### Computed minimum direct gaps for crystals that contain silicon

For 12 crystals that contain silicon, we calculated the minimum direct gaps with MS2, using GPAW 26.7.0, and the results are collected in the table below. The calculations start from structures that had already been relaxed with r2SCAN. The mean atomic mass listed here is fixed by the formula and is therefore not an outcome of the calculations.

```
crystal             mean atomic mass (u)  minimum direct gap (eV)
SiSn (zinc blende)                  73.4                    1.292
SiGe5 (P3m1)                        65.2                    0.820
SiGe3 (P6_3mc)                      61.5                    0.651
Hf2SiPbO8 (Pm)                      60.0                    1.825
HfSiC2 (P3m1)                       57.6                    1.501
Si3Ge5 (Cm)                         55.9                    0.586
SiGe (zinc blende)                  50.4                    2.575
Si7Sn (P-4m2)                       39.4                    0.761
SnSiO4 (Cmmm)                       35.1                    2.668
SnSiO4 (P321)                       35.1                    2.707
SiGeO4 (P2_1)                       27.5                    4.971
SiC5 (P3m1)                         14.7                    3.780
```

In general, the mean atomic mass is lower where the minimum direct gap is larger, although the trend is not strict. An exception is SiSn: its minimum direct gap is larger than that of Si3Ge5 (1.292 eV against 0.586 eV), yet its mean atomic mass is higher (73.4 u against 55.9 u). The same kind of exception also appears for Hf2SiPbO8 and Si7Sn, where the larger minimum direct gap belongs to Hf2SiPbO8 (1.825 eV against 0.761 eV) and yet the mean atomic mass of Hf2SiPbO8 is higher, at 60.0 u compared with 39.4 u for Si7Sn. For the 4 crystals that contain oxygen, the mean minimum direct gap comes to 3.043 eV, against 1.496 eV for all others.